**Films that contain silicon: ionisation energy, electron affinity and minimum direct gap**

Each row is one of 18 films that contain silicon, with its calculated ionisation energy, electron affinity and minimum direct gap. The method was LDA, and the program was Quantum ESPRESSO.

```json
[
  {"crystal": "SiC(10-10)", "crystal structure": "wurtzite", "film": "5.3 Å, H-capped", "ionisation energy (eV)": 5.244, "electron affinity (eV)": 1.98, "minimum direct gap (eV)": 3.5},
  {"crystal": "LiSi2N3(110)", "crystal structure": "Cmc2_1", "film": "9.1 Å", "ionisation energy (eV)": 5.819, "electron affinity (eV)": 2.20, "minimum direct gap (eV)": 3.8},
  {"crystal": "MgSiO3(10-11)", "crystal structure": "R-3", "film": "11.7 Å", "ionisation energy (eV)": 5.859, "electron affinity (eV)": 2.40, "minimum direct gap (eV)": 3.5},
  {"crystal": "Si3Ge(11-20)", "crystal structure": "P3m1", "film": "5.8 Å, H-capped", "ionisation energy (eV)": 5.280, "electron affinity (eV)": 3.26, "minimum direct gap (eV)": 2.3},
  {"crystal": "Si2Ge3Sn(010)", "crystal structure": "Imm2", "film": "6.0 Å, H-capped", "ionisation energy (eV)": 4.367, "electron affinity (eV)": 3.48, "minimum direct gap (eV)": 1.0},
  {"crystal": "Si2GeSn(100)", "crystal structure": "Pmma", "film": "4.0 Å, H-capped", "ionisation energy (eV)": 4.815, "electron affinity (eV)": 3.70, "minimum direct gap (eV)": 1.1},
  {"crystal": "SiGe3(10-10)", "crystal structure": "P6_3mc", "film": "13.6 Å, H-capped", "ionisation energy (eV)": 4.457, "electron affinity (eV)": 3.89, "minimum direct gap (eV)": 0.6},
  {"crystal": "SiSn(010)", "crystal structure": "Imm2", "film": "6.3 Å, H-capped", "ionisation energy (eV)": 4.353, "electron affinity (eV)": 4.04, "minimum direct gap (eV)": 0.3},
  {"crystal": "SiGe(001)", "crystal structure": "Pmma", "film": "22.0 Å, H-capped", "ionisation energy (eV)": 4.614, "electron affinity (eV)": 4.05, "minimum direct gap (eV)": 0.6},
  {"crystal": "Si4SeO7(110)", "crystal structure": "–", "film": "12 Å, Se at the surface", "ionisation energy (eV)": 6.762, "electron affinity (eV)": 4.32, "minimum direct gap (eV)": 2.5},
  {"crystal": "SiGe2C(11-20)", "crystal structure": "R3m", "film": "3.5 Å", "ionisation energy (eV)": 5.031, "electron affinity (eV)": 4.38, "minimum direct gap (eV)": 0.9},
  {"crystal": "ZnSiN2(11-20)", "crystal structure": "R3m", "film": "7.6 Å", "ionisation energy (eV)": 5.761, "electron affinity (eV)": 4.50, "minimum direct gap (eV)": 1.3},
  {"crystal": "SiGeN2O(010)", "crystal structure": "Cc", "film": "8.4 Å", "ionisation energy (eV)": 6.847, "electron affinity (eV)": 4.52, "minimum direct gap (eV)": 2.4},
  {"crystal": "Si2Ge5C(11-20)", "crystal structure": "P3m1", "film": "3.8 Å", "ionisation energy (eV)": 4.963, "electron affinity (eV)": 4.53, "minimum direct gap (eV)": 0.5},
  {"crystal": "SiO2(001)", "crystal structure": "P4_12_12", "film": "6.8 Å", "ionisation energy (eV)": 8.171, "electron affinity (eV)": 4.55, "minimum direct gap (eV)": 3.7},
  {"crystal": "Si15P2N18(0001)", "crystal structure": "–", "film": "7 Å, P at the surface", "ionisation energy (eV)": 6.049, "electron affinity (eV)": 4.63, "minimum direct gap (eV)": 1.7},
  {"crystal": "HfSiO4(010)", "crystal structure": "Cmmm", "film": "12.9 Å", "ionisation energy (eV)": 7.527, "electron affinity (eV)": 5.93, "minimum direct gap (eV)": 1.6},
  {"crystal": "TiSiO4(010)", "crystal structure": "Cmmm", "film": "12.5 Å", "ionisation energy (eV)": 7.946, "electron affinity (eV)": 6.91, "minimum direct gap (eV)": 1.0}
]
```

- Ionisation energy and minimum direct gap go together, as a rule. A higher ionisation energy mostly comes with a larger minimum direct gap.
- One exception is TiSiO4(010). Its ionisation energy is higher than that of SiC(10-10), 7.946 eV against 5.244 eV. Yet its minimum direct gap is smaller, 1.0 eV against 3.5 eV.
- HfSiO4(010) and LiSi2N3(110) likewise go against the tendency. With 7.527 eV, HfSiO4(010) has the higher ionisation energy of the two. LiSi2N3(110) has 5.819 eV. Yet the minimum direct gap of HfSiO4(010), 1.6 eV, is smaller than that of LiSi2N3(110), 3.8 eV.
- The crystals that contain tin, 3 of them, have a mean minimum direct gap of 0.8 eV. For those that do not, it is 2.0 eV.